## Transverse speed of sound, density, Young's modulus and basal-plane thermal expansion coefficient at 300 K of crystals of three elements

This table gives transverse speed of sound, density, Young's modulus and basal-plane thermal expansion coefficient at 300 K for 9 crystals of three elements. They were computed in UPET at the PET-OMAD-S level.

```
crystal   structure  transverse speed of sound (km/s)  density (g/cm³)  Young's modulus (GPa)  basal-plane thermal expansion coefficient at 300 K (×10⁻⁶/K)
CuPdSb2       P-3m1                             1.835              8.8                   80.5                                                          17.8
BaCu2Se2     I4/mmm                             1.870              6.8                   62.9                                                          46.3
TaNbMo2      P4/mmm                             2.151             11.9                  151.4                                                           6.9
Ca2PBr         R-3m                             2.760              3.0                   57.3                                                          16.2
GaIn2N3       P-3m1                             3.335              8.2                  234.2                                                          15.1
SrAl2Si2      P-3m1                             3.443              3.0                   87.7                                                           9.1
ZnGeN2          R3m                             3.604              6.0                  200.5                                                           3.0
Al2BP3         P3m1                             4.538              2.5                  131.6                                                           3.3
AlBN2         P-4m2                             7.012              3.4                  412.0                                                           5.5
```

Of all entries, AlBN2 has the highest transverse speed of sound (7.012 km/s) and CuPdSb2 the lowest (1.835 km/s). Crystals with a larger basal-plane thermal expansion coefficient at 300 K mostly have a lower transverse speed of sound. GaIn2N3 and TaNbMo2 go against this tendency. The basal-plane thermal expansion coefficient at 300 K of GaIn2N3 is larger (15.1 ×10⁻⁶/K against 6.9 ×10⁻⁶/K), yet its transverse speed of sound is higher: 3.335 km/s against 2.151 km/s. Another case runs against the trend: AlBN2 has a larger basal-plane thermal expansion coefficient at 300 K than ZnGeN2 (5.5 ×10⁻⁶/K and 3.0 ×10⁻⁶/K), but the transverse speed of sound of AlBN2 is higher, with 7.012 km/s against 3.604 km/s. The mean transverse speed of sound is 4.998 km/s for the 3 crystals that contain aluminium and 2.592 km/s for the others.